**Reading a table of maximum gap near the Fermi level and maximum shift of a host atom for point defects in crystals that contain selenium**

Each row of the table is one of 11 point defects in crystals that contain selenium, and the columns give the maximum gap near the Fermi level and maximum shift of a host atom. These values were obtained by calculation with PBE+D3(BJ) in VASP 6.6.1.

| crystal | crystal structure | defect | max. gap near the Fermi level (eV) | max. shift of a host atom (Å) |
|---|---|---|---|---|
| In2SeS | R3m | Se vacancy, cell of 27 atoms | 0.861 | 0.37 |
| Al2TeSe | R3m | Al vacancy (next to 1 Al and 3 Te), cell of 27 atoms | 0.832 | 1.05 |
| Mo2TeSeS2 | P3m1 | Se-on-S antisite (site 1 of 2), −3% biaxial strain in the (0001) plane, cell of 24 atoms | 0.528 | 0.03 |
| ZrSe2 | CdI2 type | Zr vacancy, +0.75% biaxial strain in the (0001) plane, cell of 26 atoms | 0.479 | 1.03 |
| WSeS | P-3m1 | S vacancy, cell of 23 atoms | 0.457 | 0.06 |
| GaInSeS | R3m | H interstitial, cell of 29 atoms | 0.433 | 0.57 |
| W3MoSe4S4 | Cm | Se interstitial, cell of 25 atoms | 0.303 | 1.78 |
| BiSb3Te4Se2 | R3m | Te vacancy (site 3 of 4), cell of 29 atoms | 0.255 | 0.15 |
| Sn4SeS7 | Pm | Sn-on-S antisite (site 5 of 7), cell of 24 atoms | 0.226 | 0.60 |
| ZrHf2Se2S4 | C2/m | Hf interstitial, cell of 28 atoms | 0.214 | 0.15 |
| Mo2SeS3 | P-3m1 | Se vacancy, cell of 35 atoms | 0.200 | 0.04 |

Knowing the maximum shift of a host atom of a crystal in this table tells you little about its maximum gap near the Fermi level.